For 20 crystals of two elements, the table gives the density, formation energy, volume per atom and minimum direct gap that GPAW yields at the PBEsol level.

| crystal | density (g/cm³) | formation energy (eV/atom) | volume per atom (Å³) | minimum direct gap (eV) |
|---|---|---|---|---|
| Ga3Fe (P4_2/mnm) | 7.06 | -0.2895 | 15.580 | 0.612 |
| CuI (zinc blende) | 5.93 | -0.2792 | 26.649 | 1.138 |
| CsBr (P6_3/mmc) | 3.06 | -1.8682 | 57.746 | 4.165 |
| SiGe7 (P-43m) | 4.93 | 0.0084 | 22.568 | 0.329 |
| BaBr2 (Pnma) | 4.97 | -2.3962 | 33.103 | 4.115 |
| K2Te3 (Pnma) | 4.24 | -0.6814 | 36.099 | 0.764 |
| CaSe (rock salt) | 3.90 | -2.0396 | 25.357 | 2.870 |
| Ga2Se3 (Cc) | 5.11 | -0.5647 | 24.456 | 1.039 |
| Cs2O (Pnnm) | 4.92 | -0.9953 | 31.689 | 1.242 |
| BaF2 (fluorite) | 4.97 | -3.8677 | 19.518 | 6.819 |
| Si7Ge (P-43m) | 2.73 | 0.0099 | 20.440 | 0.280 |
| Sr3As2 (P-3m1) | 4.33 | -1.0962 | 31.673 | 0.738 |
| WO3 (P4/ncc) | 7.11 | -2.1933 | 13.530 | 0.978 |
| HfS2 (Pca2_1) | 7.00 | -1.5138 | 19.181 | 1.360 |
| WS3 (P4/ncc) | 4.85 | -0.3522 | 23.969 | 0.930 |
| In3Os (P4_2/mnm) | 10.01 | 0.0206 | 22.174 | 0.666 |
| TlBr (rock salt) | 6.71 | -0.8794 | 35.188 | 1.790 |
| PtS (P4_2/m) | 11.19 | -0.4469 | 16.850 | 0.299 |
| Si5Ge3 (P-43m) | 3.52 | 0.0201 | 21.102 | 0.387 |
| HfO2 (Pca2_1) | 10.54 | -3.5441 | 11.054 | 4.548 |

A larger minimum direct gap tends to go with a lower formation energy in this set. One exception involves CuI and Sr3As2. The minimum direct gap of CuI is larger (1.138 eV against 0.738 eV), but its formation energy is higher (-0.2792 eV/atom against -1.0962 eV/atom).

A similar exception appears for TlBr and WO3: the minimum direct gap of TlBr is larger than that of WO3 (1.790 eV against 0.978 eV), but the formation energy of TlBr is higher (-0.8794 eV/atom against -2.1933 eV/atom). The 3 crystals that contain bromine have a mean minimum direct gap of 3.357 eV, the others one of 1.471 eV.